The values below are calculated with r2SCAN in VASP and cover the ionisation energy and minimum direct gap of 10 films that contain strontium.

\begin{tabular}{lrrrr}
\hline
crystal & crystal structure & film & ionisation energy (eV) & minimum direct gap (eV) \\
\hline
SrPbTe2(110) & – & 9 Å, Pb at the surface & 5.2 & 1.236 \\
SrWO4(001) & I4\_1/a & 8.9 Å & 7.6 & 4.822 \\
SrHfO3(001) & Pnma & 8.6 Å & 6.0 & 4.048 \\
Sr2ZrTiO6(100) & I4/m & 5.6 Å & 5.6 & 4.068 \\
Sr2Ca2BiSbO(100) & I4mm & 9.5 Å & 2.7 & 0.297 \\
SrCuSb(11-20) & P6\_3/mmc & 4.5 Å & 3.9 & 1.417 \\
SrGaSiH(11-20) & P3m1 & 8.3 Å & 4.0 & 0.860 \\
SrHBr(100) & P4/nmm & 10.5 Å & 5.5 & 4.258 \\
SrZn2P2(11-20) & P-3m1 & 4.0 Å & 4.2 & 1.867 \\
BaSrO2(11-20) & P-6m2 & 5.5 Å & 2.3 & 1.223 \\
\hline
\end{tabular}

The ionisation energy mostly increases along with the minimum direct gap: a larger minimum direct gap usually comes with a higher ionisation energy. Compared with SrHfO3(001), SrHBr(100) has a larger minimum direct gap (4.258 eV against 4.048 eV) but a lower ionisation energy (5.5 eV against 6.0 eV), contrary to the trend. Although the minimum direct gap of SrPbTe2(110) (1.236 eV) is close to that of BaSrO2(11-20) (1.223 eV), the two differ clearly in ionisation energy, with 5.2 eV and 2.3 eV.